The following table contains volume per atom and density of states near the Fermi level for 16 crystals that contain lead. The values were calculated with the unnamed plane-wave code at the r2SCAN level. The column of mean atomic masses is taken from the formulas and does not stem from the calculations.

```json
[
  {"crystal": "AuPb4", "structure": "Ccce", "volume per atom (Å³)": 29.15, "DOS within 0.2 eV of the Fermi level (states/eV per atom)": 0.50, "mean atomic mass (u)": 205.2},
  {"crystal": "Pb3Sb", "structure": "Pmmm", "volume per atom (Å³)": 30.58, "DOS within 0.2 eV of the Fermi level (states/eV per atom)": 0.55, "mean atomic mass (u)": 185.8},
  {"crystal": "SiSn2Pb5", "structure": "R3m", "volume per atom (Å³)": 37.28, "DOS within 0.2 eV of the Fermi level (states/eV per atom)": 0.20, "mean atomic mass (u)": 162.7},
  {"crystal": "HgPb2Te2Se", "structure": "I4/mmm", "volume per atom (Å³)": 32.27, "DOS within 0.2 eV of the Fermi level (states/eV per atom)": 0.17, "mean atomic mass (u)": 158.2},
  {"crystal": "SiPb3Se", "structure": "P3m1", "volume per atom (Å³)": 30.77, "DOS within 0.2 eV of the Fermi level (states/eV per atom)": 0.34, "mean atomic mass (u)": 145.7},
  {"crystal": "MgAu2Sn2Pb", "structure": "R3m", "volume per atom (Å³)": 24.74, "DOS within 0.2 eV of the Fermi level (states/eV per atom)": 0.41, "mean atomic mass (u)": 143.8},
  {"crystal": "Ge2SnPb2C", "structure": "I-4m2", "volume per atom (Å³)": 26.27, "DOS within 0.2 eV of the Fermi level (states/eV per atom)": 0.23, "mean atomic mass (u)": 115.1},
  {"crystal": "Ag2SiPb", "structure": "P6_3/mmc", "volume per atom (Å³)": 22.42, "DOS within 0.2 eV of the Fermi level (states/eV per atom)": 0.32, "mean atomic mass (u)": 112.8},
  {"crystal": "LiPbP", "structure": "P4_2/mmc", "volume per atom (Å³)": 26.15, "DOS within 0.2 eV of the Fermi level (states/eV per atom)": 0.16, "mean atomic mass (u)": 81.7},
  {"crystal": "NbRuPb2O6", "structure": "P4/mmm", "volume per atom (Å³)": 12.91, "DOS within 0.2 eV of the Fermi level (states/eV per atom)": 0.21, "mean atomic mass (u)": 70.4},
  {"crystal": "Ca6PbBiN2", "structure": "Fm-3m", "volume per atom (Å³)": 23.41, "DOS within 0.2 eV of the Fermi level (states/eV per atom)": 0.44, "mean atomic mass (u)": 68.5},
  {"crystal": "ZnCu2PbS4", "structure": "I-42m", "volume per atom (Å³)": 20.65, "DOS within 0.2 eV of the Fermi level (states/eV per atom)": 0.26, "mean atomic mass (u)": 66.0},
  {"crystal": "TiMoPb2O6", "structure": "I4/m", "volume per atom (Å³)": 12.47, "DOS within 0.2 eV of the Fermi level (states/eV per atom)": 0.40, "mean atomic mass (u)": 65.4},
  {"crystal": "ZnIn2PbO6", "structure": "P-6m2", "volume per atom (Å³)": 13.17, "DOS within 0.2 eV of the Fermi level (states/eV per atom)": 0.17, "mean atomic mass (u)": 59.8},
  {"crystal": "SrNb2PbO6", "structure": "P4/mmm", "volume per atom (Å³)": 13.27, "DOS within 0.2 eV of the Fermi level (states/eV per atom)": 0.31, "mean atomic mass (u)": 57.7},
  {"crystal": "Sc2SnPbO6", "structure": "P4/mmm", "volume per atom (Å³)": 13.17, "DOS within 0.2 eV of the Fermi level (states/eV per atom)": 0.48, "mean atomic mass (u)": 51.2}
]
```

Crystals with a larger volume per atom tend to have a higher mean atomic mass as well. This tendency is not followed by HgPb2Te2Se and AuPb4. Although HgPb2Te2Se has the larger volume per atom (32.27 Å³ against 29.15 Å³), its mean atomic mass is lower (158.2 u against 205.2 u). The tendency is likewise not followed by SrNb2PbO6 and NbRuPb2O6. The larger volume per atom is found for SrNb2PbO6 (13.27 Å³, compared with 12.91 Å³ for NbRuPb2O6), while the mean atomic mass of SrNb2PbO6, 57.7 u, is lower than that of NbRuPb2O6, 70.4 u. Averaged over the 5 crystals that contain oxygen, the volume per atom is 13.00 Å³. For the other crystals the average is 27.61 Å³. The volume per atom ranges from 12.47 Å³ for TiMoPb2O6 to 37.28 Å³ for SiSn2Pb5.